# Surface energy and maximum atomic spin moment calculated for films with (110) faces

Using VASP with r2SCAN, we calculated the surface energy and maximum atomic spin moment of 9 films with (110) faces. The table summarizes the values.

```json
[
  {"crystal": "MnRhSb(110)", "crystal structure": "half-Heusler", "film": "4.2 Å", "surface energy (J/m²)": 1.2, "max. spin moment of an atom (μB)": 4.19},
  {"crystal": "GaFe(110)", "crystal structure": "CsCl type", "film": "8.1 Å", "surface energy (J/m²)": 0.7, "max. spin moment of an atom (μB)": 2.88},
  {"crystal": "TaCrO4(110)", "crystal structure": "I4_1md", "film": "7.0 Å", "surface energy (J/m²)": 1.5, "max. spin moment of an atom (μB)": 2.84},
  {"crystal": "Cs2TlMoF6(110)", "crystal structure": "Fm-3m", "film": "13.5 Å", "surface energy (J/m²)": 0.2, "max. spin moment of an atom (μB)": 2.57},
  {"crystal": "Ba2FeBiO6(110)", "crystal structure": "Fm-3m", "film": "5.8 Å", "surface energy (J/m²)": 0.7, "max. spin moment of an atom (μB)": 2.30},
  {"crystal": "NbVO4(110)", "crystal structure": "I4_1md", "film": "4.7 Å", "surface energy (J/m²)": 1.1, "max. spin moment of an atom (μB)": 1.82},
  {"crystal": "VO2(110)", "crystal structure": "rutile", "film": "12.8 Å", "surface energy (J/m²)": 0.4, "max. spin moment of an atom (μB)": 1.30},
  {"crystal": "NiAsO4(110)", "crystal structure": "I4_1md", "film": "13.2 Å", "surface energy (J/m²)": 0.8, "max. spin moment of an atom (μB)": 1.01},
  {"crystal": "TaAlCo2(110)", "crystal structure": "Heusler", "film": "4.2 Å", "surface energy (J/m²)": 2.7, "max. spin moment of an atom (μB)": 0.94}
]
```

In this table, the maximum atomic spin moment and the surface energy show no clear relation to each other.